**Crystals that contain iron, computed density and mean nearest-neighbour distance**

The table below lists the density and mean nearest-neighbour distance of 14 crystals that contain iron, calculated with MACE-MPA-0 in MACE 0.3.16. The column for mean atomic mass requires no calculation of the kind described above. It is determined by the formula.

<table>
<tr><th>crystal</th><th>structure</th><th>mean atomic mass (u)</th><th>density (g/cm³)</th><th>mean nearest-neighbour distance (Å)</th></tr>
<tr><td>FePdB2</td><td>Pmn2_1</td><td>46.0</td><td>8.26</td><td>1.9814</td></tr>
<tr><td>YFe2B2</td><td>I4/mmm</td><td>44.4</td><td>5.94</td><td>2.1915</td></tr>
<tr><td>HfFe2Si2</td><td>Pbcm</td><td>69.3</td><td>9.01</td><td>2.3638</td></tr>
<tr><td>MnFeW2Si4</td><td>Pmm2</td><td>73.9</td><td>9.36</td><td>2.4067</td></tr>
<tr><td>Fe2Co3</td><td>I4/mmm</td><td>57.7</td><td>8.29</td><td>2.4516</td></tr>
<tr><td>Fe7Co</td><td>P2/m</td><td>56.2</td><td>7.89</td><td>2.4813</td></tr>
<tr><td>Fe3Ni5</td><td>Pmm2</td><td>57.6</td><td>8.42</td><td>2.4875</td></tr>
<tr><td>MnFe2Ni5</td><td>C222</td><td>57.5</td><td>8.33</td><td>2.4929</td></tr>
<tr><td>FeNi2Rh</td><td>Heusler</td><td>69.0</td><td>9.23</td><td>2.5267</td></tr>
<tr><td>Fe3Co</td><td>Cu3Au type</td><td>56.6</td><td>7.99</td><td>2.5530</td></tr>
<tr><td>FeGePb</td><td>P4/mbm</td><td>111.9</td><td>9.81</td><td>2.6212</td></tr>
<tr><td>MgHfFe2Re2</td><td>Pm</td><td>114.5</td><td>12.27</td><td>2.6445</td></tr>
<tr><td>LaFe3Sn2</td><td>P6/mmm</td><td>90.6</td><td>7.84</td><td>2.7637</td></tr>
<tr><td>Sc2Hf4FeSb2</td><td>Amm2</td><td>122.6</td><td>9.75</td><td>2.7839</td></tr>
</table>

- Of the crystals in the table, Sc2Hf4FeSb2 has the largest mean nearest-neighbour distance (2.7839 Å) and FePdB2 the smallest (1.9814 Å).
- A higher mean atomic mass generally goes together with a larger mean nearest-neighbour distance in this table.
- MnFeW2Si4 and Fe3Co run against this tendency. MnFeW2Si4 has the higher mean atomic mass of the two (73.9 u against 56.6 u), yet its mean nearest-neighbour distance is smaller (2.4067 Å against 2.5530 Å).
- The same departure is seen for HfFe2Si2 relative to MnFe2Ni5. Although HfFe2Si2 has the higher mean atomic mass (69.3 u against 57.5 u for MnFe2Ni5), its mean nearest-neighbour distance, 2.3638 Å, is smaller than that of MnFe2Ni5, which is 2.4929 Å.